Data memo: elastic constant C13, Young's modulus and maximum zone-centre phonon frequency without LO shift of crystals that contain vanadium

Below are calculated values of elastic constant C13, Young's modulus and maximum zone-centre phonon frequency without LO shift for 14 crystals that contain vanadium. All calculations used SevenNet-0 in SevenNet 0.13.0.

```
crystal,structure,C13 (GPa),Young's modulus (GPa),"max. phonon at Γ, no LO shift (cm⁻¹)"
Ti2VCN2,P-3m1,233,270.3,533
Hf2Ti2VN5,R3m,219,227.3,538
HfTaVN3,P-6,204,153.2,575
HfTaVC2,R3m,198,188.7,671
V6CN2,P312,197,198.9,571
Ta2VCN2,P3m1,173,248.5,591
ZrVRuSi2,I-4m2,162,81.8,523
NbVCN,P3m1,155,273.9,593
La2VAlO6,P4/mmm,102,167.2,662
VMnFe4,P6_3mc,99,162.6,404
Li2V3MnO8,R3m,68,68.6,614
VMnZnAl9,P-6m2,67,51.3,356
TaNbV2O10,P4,57,105.7,943
Na2V3Cl8,R-3m,13,19.8,255
```

NbVCN has the highest Young's modulus in the table, 273.9 GPa, and Na2V3Cl8 the lowest, 19.8 GPa. As a rule, the elastic constant C13 is higher for the crystals whose Young's modulus is higher. The tendency does not hold for NbVCN and HfTaVN3. Although NbVCN has the higher Young's modulus, 273.9 GPa against 153.2 GPa, its elastic constant C13 of 155 GPa is lower than the 204 GPa of HfTaVN3.

Some of these crystals exist only on paper, and calculations of this kind do not show which ones can be made.